Given: the maximum atomic spin moment and density of states near the Fermi level of 6 point defects in crystals that contain aluminium, as calculated with HSE06 in the unnamed plane-wave code. A separate method, PBEsol, was used to relax the structures first.

| crystal | crystal structure | defect | max. spin moment of an atom (μB) | DOS within 0.4 eV of the Fermi level (states/eV per atom) |
|---|---|---|---|---|
| MnAlCo2 | Heusler | Ir-doped, cell of 32 atoms | 3.51 | 0.40 |
| Zr6Al2Fe | P-62m | Fe-on-Zr antisite (13-fold site), cell of 27 atoms | 3.40 | 0.72 |
| AlPt | P2_13 | Fe-doped, cell of 32 atoms | 2.83 | 0.16 |
| Al2NiO4 | spinel | Ag-doped, cell of 28 atoms | 2.04 | 0.09 |
| NbAlCo2 | Heusler | Ni-doped, cell of 32 atoms | 1.51 | 0.15 |
| TaAlCo2 | Heusler | Pb-doped, cell of 32 atoms | 1.40 | 0.14 |

As a tendency, the density of states near the Fermi level is higher where the maximum atomic spin moment is larger. The tendency does not hold for Ir-doped MnAlCo2 against the Fe-on-Zr antisite in Zr6Al2Fe. With a maximum atomic spin moment of 3.51 μB against 3.40 μB, Ir-doped MnAlCo2 still has a density of states near the Fermi level of 0.40 states/eV per atom, which is lower than the 0.72 states/eV per atom of the Fe-on-Zr antisite in Zr6Al2Fe.